Density and band gap of crystals of space group Pm-3m

This table covers 10 crystals of space group Pm-3m. The columns give density and band gap, calculated with LDA in SIESTA.

```json
[
  {"crystal": "Mg3PH3", "density (g/cm³)": 1.6, "band gap (eV)": 2.108},
  {"crystal": "Li8S3O", "density (g/cm³)": 1.8, "band gap (eV)": 3.031},
  {"crystal": "Li8SO3", "density (g/cm³)": 2.0, "band gap (eV)": 3.266},
  {"crystal": "Mg3AsH3", "density (g/cm³)": 2.2, "band gap (eV)": 1.803},
  {"crystal": "Mg3SbH3", "density (g/cm³)": 2.4, "band gap (eV)": 1.273},
  {"crystal": "Sr4S3O", "density (g/cm³)": 4.0, "band gap (eV)": 1.973},
  {"crystal": "Ti3AlC", "density (g/cm³)": 4.4, "band gap (eV)": 0.000},
  {"crystal": "Sc3AgN", "density (g/cm³)": 5.2, "band gap (eV)": 0.000},
  {"crystal": "NbO", "density (g/cm³)": 7.5, "band gap (eV)": 0.000},
  {"crystal": "Pb4Te3Se", "density (g/cm³)": 8.4, "band gap (eV)": 0.000}
]
```

The series Mg3PH3 2.108 eV, Mg3AsH3 1.803 eV, Mg3SbH3 1.273 eV replaces one element by the next one down its group. The band gap decreases at each step. Sorted by band gap, the crystals show a mostly falling density. A crystal with a larger band gap usually has a lower density. Compare Li8SO3 and Mg3PH3. For Li8SO3, the band gap is 3.266 eV, for Mg3PH3 it is 2.108 eV. So the band gap of Li8SO3 is larger. But the density of Li8SO3, 2.0 g/cm³, is higher than that of Mg3PH3, 1.6 g/cm³. Of the crystals in the table, 3 contain sulfur. Mean band gap of this group: 2.757 eV. Mean band gap of the others: 0.741 eV. Volumes from LDA are usually slightly too small. So the densities are slightly too high.